### Titanium-doped crystals and their calculated substitution energy, density of states near the Fermi level and distance to the site's neighbours

The table lists the substitution energy, density of states near the Fermi level and distance to the site's neighbours of 10 titanium-doped crystals, as calculated with PBEsol in the unnamed code.

```
crystal   crystal structure                                                               defect  substitution energy (eV)  DOS within 0.4 eV of the Fermi level (states/eV per atom)  mean distance to neighbours (Å)
ZrMo2              I4_1/amd  Ti-doped, −0.8% biaxial strain in the (001) plane, cell of 24 atoms                       0.5                                                      0.634                            3.126
ScTe              NiAs type   Ti-doped, +1% biaxial strain in the (0001) plane, cell of 36 atoms                       1.3                                                      0.761                            2.860
VIr3             Cu3Au type                                           Ti-doped, cell of 32 atoms                      −1.1                                                      0.611                            2.709
V                       bcc                                           Ti-doped, cell of 32 atoms                       0.3                                                      1.611                            2.623
Nb3S4                P6_3/m                                           Ti-doped, cell of 28 atoms                      −0.7                                                      0.414                            2.602
W4MoSi10               Fmmm                                           Ti-doped, cell of 45 atoms                      −0.3                                                      0.181                            2.598
CoSi2              fluorite                                           Ti-doped, cell of 24 atoms                       1.8                                                      0.307                            2.523
Hf5N4                  R-3m                                           Ti-doped, cell of 36 atoms                       0.1                                                      0.447                            2.219
LuH2               fluorite                                           Ti-doped, cell of 24 atoms                       1.0                                                      0.213                            1.983
ZrHfH4                 Imma                                           Ti-doped, cell of 24 atoms                       0.4                                                      0.261                            1.960
```

On the whole, a larger distance to the site's neighbours goes together with a higher density of states near the Fermi level in this table. The tendency does not hold for every pair. For Ti-doped ZrMo2, the distance to the site's neighbours is larger than for Ti-doped V (3.126 Å and 2.623 Å), but the density of states near the Fermi level is lower (0.634 states/eV per atom and 1.611 states/eV per atom). Although the distance to the site's neighbours of Ti-doped V (2.623 Å) is close to that of Ti-doped Nb3S4 (2.602 Å), their density of states near the Fermi level differs clearly: 1.611 states/eV per atom against 0.414 states/eV per atom. The highest density of states near the Fermi level in the table belongs to Ti-doped V, at 1.611 states/eV per atom, and the lowest to Ti-doped W4MoSi10, at 0.181 states/eV per atom.